Films that contain titanium and their calculated surface energy and work function

The entries in the table are the surface energy and work function of 6 films that contain titanium, computed with PBEsol in Quantum ESPRESSO.

\begin{tabular}{lrrrr}
\hline
crystal & crystal structure & film & surface energy (J/m²) & work function (eV) \\
\hline
TiN(001) & rock salt & 4.2 Å & 1.6 & 2.64 \\
Ti2WGe6(001) & C222 & 13.4 Å & 1.7 & 4.02 \\
HfTiSi4(001) & P2/c & 8.4 Å & 2.4 & 4.18 \\
TiWGe(10-10) & P-62m & 6.1 Å & 2.4 & 4.34 \\
HfTi2(100) & C2/m & 9.7 Å & 1.8 & 4.34 \\
TiW2(11-20) & CdI2 type & 6.7 Å & 3.0 & 4.80 \\
\hline
\end{tabular}

The largest work function in the table belongs to TiW2(11-20) (4.80 eV), the smallest to TiN(001) (2.64 eV). On the whole, the work function is larger where the surface energy is higher.

HfTiSi4(001) and HfTi2(100) go against this trend. HfTiSi4(001) has the higher surface energy of the two (2.4 J/m² against 1.8 J/m²), yet its work function, 4.18 eV, is smaller than that of HfTi2(100), 4.34 eV. Among the entries, 3 crystals contain tungsten. Their work function averages 4.39 eV, while the others average 3.72 eV.